For 11 crystals that contain molybdenum, the following table gives the Poisson's ratio and phonon-limited resistivity at 300 K. These values come from calculations with PBEsol, carried out in the unnamed code.

| crystal | structure | Poisson's ratio | resistivity from phonons at 300 K (μΩ cm) |
|---|---|---|---|
| TiVMo2N4 | P3m1 | 0.226 | 55 |
| HfMoSi | Fmmm | 0.255 | 49 |
| HfTi2MoN4 | Pmm2 | 0.273 | 35 |
| IrMo7 | Pm-3 | 0.309 | 29 |
| Al2RuMo5 | P-4m2 | 0.281 | 20 |
| NbMoN2 | Imm2 | 0.248 | 19 |
| Ta2MoCN2 | Amm2 | 0.260 | 15 |
| AgMo3 | Cu3Au type | 0.324 | 12 |
| WMoC | P3m1 | 0.277 | 12 |
| IrRuWMo | Pmmm | 0.285 | 10 |
| TaNbMo2 | Cmmm | 0.347 | 6 |

The phonon-limited resistivity at 300 K ranges from 6 μΩ cm for TaNbMo2 up to 55 μΩ cm for TiVMo2N4, so these two crystals mark the lowest and the highest phonon-limited resistivity at 300 K in the table. A general trend links the two properties, in that a higher phonon-limited resistivity at 300 K usually comes with a lower Poisson's ratio. HfTi2MoN4 and NbMoN2 run against this tendency. HfTi2MoN4 has the higher phonon-limited resistivity at 300 K (35 μΩ cm against 19 μΩ cm), while its Poisson's ratio of 0.273 is higher than the 0.248 of NbMoN2.